This table holds calculated values of the net spin moment per atom and band gap for 6 films that contain cadmium. The calculations were done in Quantum ESPRESSO at the PBE level.

```
crystal,crystal structure,film,net moment per atom (μB),band gap (eV)
Ti4GaCdSi2(010),–,"10 Å, Cd at the surface",0.208,0.000
MnCdSe2(11-20),R3m,4.3 Å,1.250,0.717
CdNiSe2(11-20),R3m,4.1 Å,0.178,0.000
MnCdTe2(11-20),P-3m1,4.2 Å,1.250,0.445
SrCdFeO4(001),–,"12 Å, Cd at the surface",0.474,0.000
MnCdS2(100),Pmn2_1,6.1 Å,1.250,0.637
```

The mean net spin moment per atom is 1.250 μB among the 3 crystals that contain manganese and 0.287 μB among the rest. There is a general tendency for the band gap to be larger in crystals whose net spin moment per atom is larger.